The table below lists the change in volume per atom and distance to the site's neighbours of 16 point defects in crystals that contain oxygen, all calculated with r2SCAN in VASP.

| crystal | crystal structure | defect | change in volume (%) | mean distance to neighbours (Å) |
|---|---|---|---|---|
| KLaO2 | R-3m | 25% Zr | -6.31 | 2.17 |
| Pb3O4 | Pbam | P-doped, cell of 28 atoms | -4.82 | 1.76 |
| Ba2ZrHfO6 | P4/mmm | V-doped, cell of 40 atoms | -1.56 | 2.00 |
| Ba2ZrTaO6 | P4/mmm | Na-doped, cell of 30 atoms | -1.33 | 2.94 |
| ZnO | wurtzite | Li-doped, cell of 36 atoms | -1.04 | 1.97 |
| Zn4GeSnO8 | F-43m | Al-doped, cell of 28 atoms | -0.41 | 1.94 |
| Rb2Sn2O3 | R-3m | 12.5% Bi | -0.26 | 2.14 |
| CdO | P4_2/mnm | In-doped, cell of 32 atoms | 0.01 | 2.09 |
| TiO2 | Pbcn | 12.5% Ga | 0.20 | 1.99 |
| Mg5ZnO6 | C2/m | 20% Cu | 0.63 | 2.13 |
| MgZnO2 | Pm | N-doped, cell of 32 atoms | 0.66 | 2.03 |
| ZnCdO2 | R3m | 25% Sn | 0.67 | 2.18 |
| AlIn3O6 | R3 | Hg-doped, cell of 40 atoms | 0.75 | 2.33 |
| MnSe2O6 | P2_1/c | 25% Sb | 0.76 | 1.93 |
| AlCuO2 | R-3m | Mn-doped, cell of 28 atoms | 0.84 | 1.91 |
| ScTaO4 | P2/c | Hf-doped, cell of 24 atoms | 1.44 | 2.08 |

The change in volume per atom does not follow the distance to the site's neighbours in any recognisable pattern across this set. KLaO2 with 25% Zr and Rb2Sn2O3 with 12.5% Bi match closely in distance to the site's neighbours (2.17 Å versus 2.14 Å) but are well apart in change in volume per atom, where KLaO2 with 25% Zr has -6.31 % and Rb2Sn2O3 with 12.5% Bi has -0.26 %.